Computed defect formation energy and maximum shift of a host atom of selected magnesium vacancies in crystals that contain oxygen

Listed here are 9 magnesium vacancies in crystals that contain oxygen with their defect formation energy and maximum shift of a host atom. I obtained every value from MACE-MPA-0 calculations run in MACE 0.3.16.

| crystal | crystal structure | defect | defect formation energy (eV) | max. shift of a host atom (Å) |
|---|---|---|---|---|
| MgAl2O4 | spinel | Mg vacancy, cell of 27 atoms | 8.736 | 0.12 |
| Mg5ZnO6 | C2/m | Mg vacancy (site 1 of 3), cell of 23 atoms | 7.137 | 0.13 |
| MgSc2O4 | spinel | Mg vacancy, cell of 27 atoms | 7.989 | 0.15 |
| Mg2ZnO3 | C2/m | Mg vacancy (site 1 of 3), cell of 35 atoms | 5.601 | 0.17 |
| MgZnO2 | R-3m | Mg vacancy, +2.4% biaxial strain in the (0001) plane, cell of 27 atoms | 5.996 | 0.20 |
| Mg4ZnCdO6 | P2/m | Mg vacancy (site 2 of 2), cell of 23 atoms | 6.372 | 0.24 |
| CaMgO4 | P2_1/c | Mg vacancy, cell of 23 atoms | 6.556 | 0.26 |
| Mg2ZnHgO4 | Amm2 | Mg vacancy, cell of 31 atoms | 6.418 | 0.69 |
| MgTi2GeO6 | R3 | Mg vacancy, cell of 39 atoms | 2.485 | 0.82 |

The maximum shift of a host atom ranges from 0.12 Å for the Mg vacancy in MgAl2O4 to 0.82 Å for the Mg vacancy in MgTi2GeO6. Crystals with a larger maximum shift of a host atom mostly have a lower defect formation energy. The Mg vacancy in CaMgO4 and the Mg vacancy in Mg2ZnO3 go against this: the Mg vacancy in CaMgO4 has the larger maximum shift of a host atom of the two (0.26 Å against 0.17 Å), yet its defect formation energy is higher (6.556 eV against 5.601 eV). I see the same kind of exception when comparing the Mg vacancy in Mg2ZnHgO4 with the Mg vacancy in MgZnO2. The maximum shift of a host atom of the Mg vacancy in Mg2ZnHgO4 is larger, 0.69 Å against 0.20 Å, yet the defect formation energy of the Mg vacancy in Mg2ZnHgO4 is higher, 6.418 eV against 5.996 eV for the Mg vacancy in MgZnO2.

The energies below are for neutral defects, taking the pure elements as the source and sink of the exchanged atoms.